Listed are 8 crystals that contain hafnium together with their effective electron mass, effective hole mass and volume per atom. The values were calculated in GPAW 26.7.0 with PW91.

```
crystal,electron mass (mₑ),hole mass (mₑ),volume per atom (Å³)
HfTiSn2O6 (Amm2),1.1,0.54,13.92
HfO2 (fluorite),0.9,0.73,10.99
HfSiC2 (P3m1),0.6,0.88,13.33
HfSiO4 (Cmmm),0.5,1.75,10.45
HfSiC2 (P6_3mc),0.3,0.41,13.36
HfSnO4 (Cmmm),0.3,1.75,12.66
HfGeO4 (Cmmm),0.3,1.76,11.31
Zr3HfS8 (P-4m2),0.2,0.39,20.69
```

Of all entries, the volume per atom is largest for Zr3HfS8 and smallest for HfSiO4, the values being 20.69 Å³ and 10.45 Å³ respectively. In general, a larger volume per atom goes together with a smaller effective hole mass in this set, although the relation is not strict. An exception is HfSnO4 compared with HfO2: its volume per atom is larger, 12.66 Å³ against 10.99 Å³, yet its effective hole mass, 1.75 mₑ, is larger than the 0.73 mₑ of HfO2. In the series HfSiO4 10.45 Å³, HfGeO4 11.31 Å³, HfSnO4 12.66 Å³, in which one element is replaced by the next member of its group, the volume per atom increases at every step.